## Bulk modulus and longitudinal speed of sound across crystals that contain oxygen

Calculated bulk modulus and longitudinal speed of sound for 13 crystals that contain oxygen follow. Method: PBEsol, program: Quantum ESPRESSO. Unlike the other columns, mean atomic mass is fixed by the formula.

```
crystal             bulk modulus (GPa)  mean atomic mass (u)  longitudinal speed of sound (km/s)
Ta2Cd2O7 (Fd-3m)                   167                    64                                5.85
SrGe2PbO6 (Fm-3m)                  180                    54                                6.53
SnO2 (rutile)                      192                    50                                6.70
K2SrSb2O7 (I4/mmm)                  93                    43                                5.71
NaLiTaNbO6 (R3)                    109                    40                                5.84
AlGa2Cu3O6 (C2/m)                  175                    38                                6.70
CdSO4 (Cmcm)                        61                    35                                4.71
Ca2ScNbO6 (Pmm2)                   110                    31                                6.54
Mg3ZnO4 (I4/mmm)                   166                    25                                8.37
KNa3O2 (Pn-3m)                      42                    23                                5.06
CaZnC2O6 (R-3)                     103                    23                                6.67
Mg2TiSiO6 (R3)                     184                    22                                9.09
Li6BrClO2 (P4/mmm)                  54                    19                                6.35
```

A higher bulk modulus generally goes with a higher longitudinal speed of sound, though not in every case. Ta2Cd2O7 and CaZnC2O6 go against this tendency. Ta2Cd2O7 has the higher bulk modulus (167 GPa against 103 GPa), yet its longitudinal speed of sound is lower: 5.85 km/s against 6.67 km/s. Likewise, SrGe2PbO6 does not follow the tendency when set against Mg3ZnO4. Its bulk modulus is higher (180 GPa compared with 166 GPa), and still its longitudinal speed of sound is lower (6.53 km/s compared with 8.37 km/s). The bulk modulus of Ta2Cd2O7 and Mg3ZnO4 is almost equal, 167 GPa and 166 GPa. Their longitudinal speed of sound differs clearly: 5.85 km/s against 8.37 km/s. SnO2 has the highest bulk modulus, 192 GPa. KNa3O2 has the lowest, 42 GPa.